## A table of formation energy, volume per atom and density for crystals of space group R-3m

We report the formation energy, volume per atom and density of 6 crystals of space group R-3m, calculated at the PET-OMat-S level with UPET 0.3.1.

```
crystal	formation energy (eV/atom)	volume per atom (Å³)	density (g/cm³)
AlCu2Ag	-0.079	13.980	7.778
Pb5TeSe4	-0.533	31.079	7.905
Mn2TeSe	-0.212	21.626	6.075
CuPt	-0.170	13.920	15.426
PtSn3S8	-0.400	23.688	4.718
CdPb3Se2S2	-0.531	26.834	7.396
```

The volume per atom is largest for Pb5TeSe4 (31.079 Å³) and smallest for CuPt (13.920 Å³). The volume per atom and the formation energy broadly move in opposite directions: where the volume per atom is larger, the formation energy is mostly lower. The trend does not hold for AlCu2Ag and CuPt. Although AlCu2Ag has the larger volume per atom (13.980 Å³ versus 13.920 Å³), its formation energy of -0.079 eV/atom is higher than the -0.170 eV/atom of CuPt. On average, the volume per atom is 26.513 Å³ for the 3 crystals that contain selenium and 17.196 Å³ for the others.